Table of density and mean nearest-neighbour distance for crystals of space group Imm2

For 14 crystals of space group Imm2, the density and mean nearest-neighbour distance were calculated with MACE-MPA-0+D3(BJ) in MACE 0.3.16 and collected in the table below. The mean atomic mass in the table was not a result of the calculations but followed from the formula.

| crystal | density (g/cm³) | mean nearest-neighbour distance (Å) | mean atomic mass (u) |
|---|---|---|---|
| Al2GaN3 | 4.3 | 1.90 | 27.62 |
| Ge2N2O | 4.6 | 1.80 | 37.85 |
| HfTi2GeO8 | 6.1 | 1.93 | 39.57 |
| Ga2BP3 | 4.0 | 2.11 | 40.53 |
| SrSc2HfO6 | 5.9 | 2.07 | 45.20 |
| Zr2HfGeO8 | 6.4 | 1.99 | 46.80 |
| Zn2CdSnO4 | 5.8 | 2.07 | 53.23 |
| Al2GaAs3 | 4.2 | 2.45 | 58.08 |
| Al2GaSbAs2 | 4.5 | 2.48 | 65.88 |
| Na2Bi2SO3 | 5.8 | 2.34 | 68.00 |
| SiSn | 4.6 | 2.52 | 73.40 |
| GaIn4As4N | 5.7 | 2.47 | 84.27 |
| AlGaInSb3 | 5.2 | 2.69 | 96.13 |
| CdHg4Te5 | 7.3 | 2.84 | 155.28 |

The mean nearest-neighbour distance was largest for CdHg4Te5 and smallest for Ge2N2O, with values of 2.84 Å and 1.80 Å. In most pairs of crystals, the one with the higher mean atomic mass also had the larger mean nearest-neighbour distance. Zr2HfGeO8 and Ga2BP3 did not fit this. The mean atomic mass of Zr2HfGeO8 was higher (46.80 u against 40.53 u), but its mean nearest-neighbour distance, 1.99 Å, was smaller than the 2.11 Å of Ga2BP3.